Bulk modulus and elastic constant C33 of crystals of space group P4/mmm

The table lists the bulk modulus and elastic constant C33 of 16 crystals of space group P4/mmm. All values were calculated with PET-OMAD-S in UPET.

```json
[
  {"crystal": "TaMoN2", "bulk modulus (GPa)": 330.5, "C33 (GPa)": 640.3},
  {"crystal": "NbW3", "bulk modulus (GPa)": 257.7, "C33 (GPa)": 391.9},
  {"crystal": "ZrHfCN", "bulk modulus (GPa)": 236.8, "C33 (GPa)": 530.9},
  {"crystal": "TaNbB2", "bulk modulus (GPa)": 234.1, "C33 (GPa)": 525.1},
  {"crystal": "Sc2AlGaN4", "bulk modulus (GPa)": 218.7, "C33 (GPa)": 373.1},
  {"crystal": "Nb2SiC", "bulk modulus (GPa)": 206.7, "C33 (GPa)": 424.6},
  {"crystal": "Sc2AlBN4", "bulk modulus (GPa)": 193.2, "C33 (GPa)": 370.0},
  {"crystal": "Zn2SeS", "bulk modulus (GPa)": 85.8, "C33 (GPa)": 147.4},
  {"crystal": "Zn2AsH", "bulk modulus (GPa)": 83.6, "C33 (GPa)": 179.9},
  {"crystal": "Ge2SeS", "bulk modulus (GPa)": 65.0, "C33 (GPa)": 169.9},
  {"crystal": "HgSnTeSe", "bulk modulus (GPa)": 53.2, "C33 (GPa)": 133.8},
  {"crystal": "PbBi", "bulk modulus (GPa)": 49.9, "C33 (GPa)": 59.3},
  {"crystal": "LiZnH2", "bulk modulus (GPa)": 49.4, "C33 (GPa)": 68.5},
  {"crystal": "AgSe3", "bulk modulus (GPa)": 45.0, "C33 (GPa)": 33.0},
  {"crystal": "CuSe3", "bulk modulus (GPa)": 34.5, "C33 (GPa)": 26.8},
  {"crystal": "CsCdIBr2", "bulk modulus (GPa)": 27.2, "C33 (GPa)": 49.7}
]
```

TaMoN2 has the highest bulk modulus in the table, at 330.5 GPa. CsCdIBr2 has the lowest bulk modulus, at 27.2 GPa. The elastic constant C33 and the bulk modulus tend to rise together. A crystal with a higher elastic constant C33 usually has a higher bulk modulus too. TaNbB2 does not fit the trend when compared with NbW3. It has the higher elastic constant C33 of the two (525.1 GPa and 391.9 GPa). However, its bulk modulus is lower (234.1 GPa and 257.7 GPa). 4 crystals in the table contain nitrogen. Their mean bulk modulus is 244.8 GPa. The other crystals have a mean bulk modulus of 99.3 GPa.